# Calculated effective electron mass, mean nearest-neighbour distance and band gap of crystals of space group Cmcm that contain nitrogen

The following values of effective electron mass, mean nearest-neighbour distance and band gap were obtained from rev-vdW-DF2 calculations in VASP 6.6.1 for 11 crystals of space group Cmcm that contain nitrogen.

| crystal | electron mass (mₑ) | mean nearest-neighbour distance (Å) | band gap (eV) |
|---|---|---|---|
| GaB2N3 | 0.533 | 1.508 | 2.44 |
| YGaBN3 | 0.494 | 1.746 | 0.61 |
| B3PN2 | 0.484 | 1.539 | 0.62 |
| YAlBN3 | 0.470 | 1.716 | 0.64 |
| CuC2N3 | 0.383 | 1.298 | 2.13 |
| AlGaBN3 | 0.381 | 1.659 | 2.35 |
| AlInBN3 | 0.307 | 1.688 | 1.20 |
| AuC2N3 | 0.269 | 1.323 | 2.12 |
| GaInBN3 | 0.232 | 1.707 | 0.71 |
| AlGa2N3 | 0.211 | 1.901 | 1.80 |
| AlIn2N3 | 0.097 | 2.008 | 0.56 |

Among these crystals, the mean nearest-neighbour distance of AlIn2N3 is the largest, at 2.008 Å. That of CuC2N3 is the smallest, at 1.298 Å. The table shows a tendency for the mean nearest-neighbour distance to be smaller in crystals whose band gap is larger. The tendency does not hold for every pair. For AlGa2N3, the band gap is larger than for B3PN2 (1.80 eV and 0.62 eV), but the mean nearest-neighbour distance is larger (1.901 Å and 1.539 Å).